**Table of outward shift of the neighbours and maximum shift of a host atom for point defects in crystals that contain molybdenum**

The table lists the outward shift of the neighbours and maximum shift of a host atom of 15 point defects in crystals that contain molybdenum, calculated with PBE+D3(BJ) in VASP.

| crystal | crystal structure | defect | mean outward shift of neighbours (Å) | max. shift of a host atom (Å) |
|---|---|---|---|---|
| MoSeS | P-6m2 | S-on-Mo antisite (next to 6 Se), cell of 24 atoms | 0.04 | 0.095 |
| VWMo2S8 | Pmm2 | S-on-Mo antisite (site 2 of 2), cell of 24 atoms | 0.05 | 0.089 |
| MoS2 | P6_3/mmc | S vacancy, cell of 23 atoms | −0.03 | 0.039 |
| TaWMo2Se8 | Pmm2 | W-on-Mo antisite (site 1 of 2), cell of 24 atoms | 0.00 | 0.021 |
| WMoTeS3 | P3m1 | Te vacancy (next to 3 Mo), cell of 35 atoms | −0.04 | 0.054 |
| W2Mo2TeSe7 | P3m1 | Se-on-Mo antisite (next to 6 Se), cell of 36 atoms | 0.15 | 0.206 |
| NbMoSe4 | P-3m1 | Se vacancy (site 3 of 4), cell of 35 atoms | 0.15 | 0.228 |
| Mo2TeSe3 | Pmn2_1 | Se-on-Mo antisite (next to 6 Se), cell of 24 atoms | 0.20 | 0.574 |
| TaMoSe2S2 | P3m1 | Se vacancy (next to 3 Mo), cell of 23 atoms | −0.03 | 0.045 |
| Mo2TeS3 | P3m1 | S vacancy (site 1 of 3), cell of 23 atoms | −0.03 | 0.038 |
| WMo3S8 | P-6m2 | Mo vacancy (site 1 of 2), cell of 47 atoms | −0.02 | 0.028 |
| WMo3Se2S6 | P3m1 | Se vacancy (next to 3 W), cell of 35 atoms | −0.06 | 0.069 |
| WMo3Se8 | P-6m2 | Mo vacancy (site 2 of 2), cell of 35 atoms | −0.03 | 0.035 |
| Ta2WMoSe8 | Pmm2 | Ta vacancy (site 2 of 2), cell of 23 atoms | 0.00 | 0.085 |
| WMoSeS3 | P3m1 | Mo vacancy (next to 6 S), cell of 35 atoms | 0.06 | 0.118 |

The maximum shift of a host atom ranges from 0.021 Å for the W-on-Mo antisite in TaWMo2Se8 to 0.574 Å for the Se-on-Mo antisite in Mo2TeSe3. Where the outward shift of the neighbours is larger, the maximum shift of a host atom is mostly larger too. An exception is the W-on-Mo antisite in TaWMo2Se8. With a larger outward shift of the neighbours than the Se vacancy in WMo3Se2S6 (0.00 Å and −0.06 Å), it has the smaller maximum shift of a host atom (0.021 Å and 0.069 Å). Another case concerns the Mo vacancy in WMo3S8 and the Te vacancy in WMoTeS3. The outward shift of the neighbours is larger for the Mo vacancy in WMo3S8 (−0.02 Å versus −0.04 Å), and yet the maximum shift of a host atom of the Mo vacancy in WMo3S8 (0.028 Å) is smaller than that of the Te vacancy in WMoTeS3 (0.054 Å). Averaged over the 4 crystals that contain tellurium, the maximum shift of a host atom is 0.218 Å. The remaining crystals average 0.077 Å.